The maximum zone-centre phonon frequency without LO shift, density and volume per atom of 6 crystals that contain fluorine were obtained from rSCAN calculations performed with VASP 6.6.1 and are collected in the table.

```
crystal	structure	max. phonon at Γ, no LO shift (cm⁻¹)	density (g/cm³)	volume per atom (Å³)
HfNF	half-Heusler	559.90	10.515	11.1
ZrNF	half-Heusler	529.73	5.959	11.5
TiNF	half-Heusler	545.42	4.593	9.7
MgF2	fluorite	417.83	3.533	9.8
CaF2	fluorite	331.71	3.229	13.4
KF	rock salt	199.95	2.593	18.6
```

A larger volume per atom is, in most cases, accompanied by a lower maximum zone-centre phonon frequency without LO shift. Not every pair fits. For HfNF the volume per atom is 11.1 Å³ and the maximum zone-centre phonon frequency without LO shift is 559.90 cm⁻¹. For TiNF they are 9.7 Å³ and 545.42 cm⁻¹. The maximum zone-centre phonon frequency without LO shift of HfNF is higher, although its volume per atom is larger. Of all entries, KF has the largest volume per atom and TiNF the smallest, with 18.6 Å³ and 9.7 Å³ respectively.